Formation energy and minimum direct gap for a set of crystals of space group Cmcm

We consider 6 crystals of space group Cmcm. Their formation energy and minimum direct gap, given in the table, are results of PBE+D3(BJ) calculations carried out in Quantum ESPRESSO 7.5. The column of mean atomic masses is derived from the formulas and not from the calculations.

```
crystal   formation energy (eV/atom)  mean atomic mass (u)  minimum direct gap (eV)
NaGaBr4                       −1.288                 68.72                      3.5
NaPBr4                        −0.788                 62.26                      1.6
NaBBr4                        −1.034                 58.90                      4.3
LiBiSCl2                      −1.233                 63.78                      2.5
AgBiSCl2                      −0.726                 83.96                      1.1
CuBiSCl2                      −0.696                 75.10                      0.7
```

The formation energy and the minimum direct gap tend to move in opposite directions: where the formation energy is higher, the minimum direct gap is mostly smaller. One exception is NaBBr4. Its formation energy of −1.034 eV/atom exceeds the −1.288 eV/atom of NaGaBr4, while its minimum direct gap, at 4.3 eV, is larger than that of NaGaBr4, at 3.5 eV. The minimum direct gap is largest for NaBBr4, which reaches 4.3 eV, and smallest for CuBiSCl2, which has 0.7 eV. Grouping the table, we obtain a mean minimum direct gap of 1.4 eV for the 3 crystals that contain sulfur and of 3.1 eV for all others.